# Crystals that contain niobium: densities of states near the Fermi level

The rows hold 16 crystals that contain niobium. Their densities of states near the Fermi level are calculated values, obtained with LAK in VASP. The structures were relaxed beforehand with PBEsol. Unlike the other values, mean atomic mass is taken directly from the formula.

| crystal | structure | mean atomic mass (u) | DOS within 0.2 eV of the Fermi level (states/eV per atom) |
|---|---|---|---|
| Nb6InTl | Pm-3 | 109.58 | 1.313 |
| Nb3Pb | Pm-3n | 121.48 | 1.219 |
| HfNbO4 | P-4m2 | 55.90 | 0.681 |
| Ti3NbSi4 | Pmmm | 43.61 | 0.535 |
| NbMoSi4 | Amm2 | 50.20 | 0.533 |
| TaNbN | P4/nmm | 95.95 | 0.514 |
| Nb4CN3 | Pmmm | 53.21 | 0.457 |
| TaNbO4 | Cmmm | 56.31 | 0.440 |
| ZrTa2NbSi4 | Pmmm | 82.30 | 0.403 |
| Nb2Ge3C5 | R3m | 46.38 | 0.325 |
| Hf2TaNb2C5 | R3m | 78.38 | 0.261 |
| SrTaNb2O6 | Amm2 | 55.04 | 0.248 |
| Sr2ZrNbO6 | P4/mmm | 45.54 | 0.228 |
| Ba2TiNbO6 | P4/mmm | 51.14 | 0.215 |
| HfNbCN | P3m1 | 74.35 | 0.142 |
| Ta2NbN3 | P-6 | 82.80 | 0.082 |

The density of states near the Fermi level does not follow the mean atomic mass in any clear way. The density of states near the Fermi level of Nb6InTl is the highest here, at 1.313 states/eV per atom. That of Ta2NbN3 is the lowest, at 0.082 states/eV per atom.